Crystals of space group Cmme: formation energy, Young's modulus, volume per atom and bulk modulus

Take 7 crystals of space group Cmme. Their formation energy, Young's modulus, volume per atom and bulk modulus were worked out with PBEsol in the unnamed plane-wave code, and that is what the table shows.

| crystal | formation energy (eV/atom) | Young's modulus (GPa) | volume per atom (Å³) | bulk modulus (GPa) |
|---|---|---|---|---|
| NbMo | −0.07 | 232.2 | 16.3 | 227 |
| VMoGe4 | −0.24 | 305.7 | 14.6 | 164 |
| ScGeBiTe4 | −0.41 | 64.2 | 30.6 | 47 |
| Al2CoCu | −0.42 | 234.2 | 12.1 | 160 |
| Mg3AsP | −0.46 | 88.6 | 22.4 | 55 |
| VMoSi4 | −0.57 | 374.1 | 12.9 | 202 |
| NaAuO | −0.72 | 18.9 | 18.4 | 47 |

Looking across the table, a larger volume per atom tends to come with a lower Young's modulus. Compare VMoGe4 with Al2CoCu. The volume per atom is larger for VMoGe4 (14.6 Å³ against 12.1 Å³), but the Young's modulus of VMoGe4 is higher (305.7 GPa against 234.2 GPa). If you split the table, the 3 crystals that contain molybdenum come to a mean volume per atom of 14.6 Å³, and the rest to 20.9 Å³. ScGeBiTe4 comes out with the largest volume per atom in the table, 30.6 Å³, while Al2CoCu has the smallest, 12.1 Å³.